Crystals that contain hafnium: band gaps

For 13 crystals that contain hafnium we have calculated the band gaps with HSE06@PBE, and the runs were done in GPAW 26.7.0. The results are tabulated below. Before these calculations, all structures were relaxed with PBE+D3(BJ). The column of mean atomic mass comes from the chemical formula, not from the calculations.

```
crystal           mean atomic mass (u)  band gap (eV)
ZrHfI8 (P2)                     128.49           2.88
ZrHf2Se6 (R-3)                  102.45           0.98
HfPtS4 (C2/m)                    83.64           1.14
ZrHfSe2S2 (P3m1)                 81.96           1.30
HfSn3Se4S4 (Pm)                  81.56           0.95
HfPt2SnS8 (C2/m)                 78.65           1.22
ZrHf3S8 (C2/m)                   73.60           1.68
ZrHfBr4Cl4 (P2)                  73.11           4.36
ZrHf2S6 (R-3)                    71.17           1.72
HfSnS4 (P3m1)                    70.91           1.91
Zr2Hf3S10 (C2/m)                 69.23           1.66
HfSn2S6 (C2/m)                   67.59           1.37
HfSn3S8 (P2/m)                   65.92           0.94
```

In this table there is no clear relation between band gap and mean atomic mass. Band gap runs from 0.94 eV for HfSn3S8 up to 4.36 eV for ZrHfBr4Cl4. Of the crystals listed, 10 contain sulfur. Their mean band gap is 1.39 eV, whilst the others come to 2.74 eV.